Calculated values of the distance to the site's neighbours and change in volume per atom are reported here for 8 point defects in crystals that contain gallium. All calculations were carried out in VASP at the rev-vdW-DF2 level.

| crystal | crystal structure | defect | mean distance to neighbours (Å) | change in volume (%) |
|---|---|---|---|---|
| GaSe | P6_3mc | 4.17% Si | 2.3970 | −0.38 |
| Ga2AsBr | R3m | 14.3% S, −0.5% biaxial strain in the (0001) plane | 2.4135 | −2.42 |
| Ga2TeSe | P6_3mc | As-doped, cell of 32 atoms | 2.4733 | −1.38 |
| Ga3In5Se5S3 | Cm | 10% Cd | 2.6065 | −0.88 |
| Ga4TeSe2S | P3m1 | Cl-doped, cell of 32 atoms | 2.6400 | 1.27 |
| AlGaIn2Te4 | P3m1 | Si-doped, cell of 32 atoms | 2.6667 | −0.55 |
| GaTlTeSe | R3m | Bi-doped, cell of 28 atoms | 2.7348 | 0.29 |
| Ga2SeS | P-6m2 | 25% Br | 2.7664 | 1.75 |

The distance to the site's neighbours ranges from 2.3970 Å for GaSe with 4.17% Si to 2.7664 Å for Ga2SeS with 25% Br. Where the distance to the site's neighbours is larger, the change in volume per atom is mostly larger too. One exception is given by As-doped Ga2TeSe, whose distance to the site's neighbours (2.4733 Å) is larger than that of GaSe with 4.17% Si (2.3970 Å) while its change in volume per atom (−1.38 %) is smaller than that of GaSe with 4.17% Si (−0.38 %). The 3 crystals that contain sulfur have a mean distance to the site's neighbours of 2.6710 Å. For the others, the mean is 2.5371 Å.